For each of 18 films that contain germanium, the table shows the surface energy, density of states near the Fermi level and work function. These are calculated values (r2SCAN, GPAW 26.7.0).

| crystal | crystal structure | film | surface energy (J/m²) | DOS within 0.2 eV of the Fermi level (states/eV per atom) | work function (eV) |
|---|---|---|---|---|---|
| Ti2Ni2SiGe(010) | P2_1/m | 3.7 Å | 2.213 | 0.756 | 4.5 |
| TaGe2(0001) | P6_222 | 9.0 Å | 1.917 | 0.709 | 4.4 |
| TiSiGe(010) | Fdd2 | 10.8 Å | 1.839 | 0.631 | 4.0 |
| HfTiSiGe(010) | P2_1/m | 3.7 Å | 1.830 | 1.023 | 4.1 |
| Ti2SiGe(010) | C2/m | 5.4 Å | 1.699 | 0.830 | 4.1 |
| NiGe(010) | Pnma | 6.9 Å | 1.621 | 0.466 | 4.7 |
| NiPtSiGe(010) | P2_1/m | 7.1 Å | 1.566 | 0.491 | 4.8 |
| PdIrGe(100) | P4/nmm | 9.6 Å | 1.534 | 0.596 | 5.0 |
| ZrTiSi2Ge2(100) | C2 | 8.7 Å | 1.480 | 0.443 | 4.0 |
| NiPdSiGe(100) | Pmn2_1 | 10.0 Å | 1.407 | 0.327 | 4.7 |
| LaNi2Ge2(100) | I4/mmm | 8.3 Å | 1.322 | 0.585 | 4.0 |
| IrGe(010) | Pnma | 3.6 Å | 1.246 | 0.615 | 4.8 |
| PtIrGe2(100) | Pmn2_1 | 3.7 Å | 1.138 | 0.646 | 4.9 |
| CaSiGe(11-20) | R3m | 7.8 Å | 1.034 | 0.368 | 3.2 |
| LiPd2Ge(110) | Heusler | 8.5 Å | 0.895 | 0.372 | 4.3 |
| SrAlGe(11-20) | P-6m2 | 10.7 Å | 0.845 | 0.401 | 3.7 |
| Ge5C(11-20) | P3m1 | 5.7 Å | 0.647 | 0.321 | 4.8 |
| Li2CdGe(110) | Heusler | 9.0 Å | 0.466 | 0.238 | 3.5 |

There is a clear tendency here. Where the surface energy is higher, the density of states near the Fermi level is usually higher too. NiGe(010) and PtIrGe2(100) go against this. NiGe(010) has the higher surface energy (1.621 J/m² against 1.138 J/m²), yet its density of states near the Fermi level is lower (0.466 states/eV per atom against 0.646 states/eV per atom).